Calculated degree of spin polarisation near the Fermi level and density of crystals of space group Pm that contain platinum

The values in this table come from PBEsol calculations in VASP and cover the degree of spin polarisation near the Fermi level and density of 13 crystals of space group Pm that contain platinum.

| crystal | degree of spin polarisation (%) | density (g/cm³) |
|---|---|---|
| Fe2CoPtB4 | 50.2 | 10.154 |
| V2CoPtSi4 | 5.7 | 7.445 |
| Fe2NiPtB4 | 30.9 | 10.097 |
| CoNiPdPt | 63.5 | 13.633 |
| Fe2PtRhB4 | 51.0 | 10.565 |
| NiPt2RuSi4 | 0.0 | 9.954 |
| Fe3CoNiPt | 45.2 | 11.267 |
| Fe2CuPtB4 | 4.0 | 9.963 |
| Fe3NiCuPt | 54.4 | 11.254 |
| Co2Pd5Pt | 55.2 | 12.774 |
| CoPtRu2Si4 | 5.1 | 8.955 |
| Fe3Pt5 | 28.1 | 17.015 |
| CoPd4PtSi3 | 40.0 | 10.399 |

Where the density is higher, the degree of spin polarisation near the Fermi level is mostly higher too. The tendency does not hold between Fe3Pt5 and Fe2PtRhB4: the density is 17.015 g/cm³ for Fe3Pt5 and 10.565 g/cm³ for Fe2PtRhB4, but the degree of spin polarisation near the Fermi level is 28.1 % for Fe3Pt5 and 51.0 % for Fe2PtRhB4, so Fe3Pt5 has the lower degree of spin polarisation near the Fermi level. For Fe2NiPtB4 and Fe2CuPtB4, the degree of spin polarisation near the Fermi level differs clearly (30.9 % and 4.0 %), although the density is nearly the same (10.097 g/cm³ and 9.963 g/cm³). V2CoPtSi4 marks the lower end of the density values with 7.445 g/cm³, and Fe3Pt5 the upper end with 17.015 g/cm³. Averaged over the 4 crystals that contain silicon, the density is 9.188 g/cm³, compared with 11.858 g/cm³ for the rest.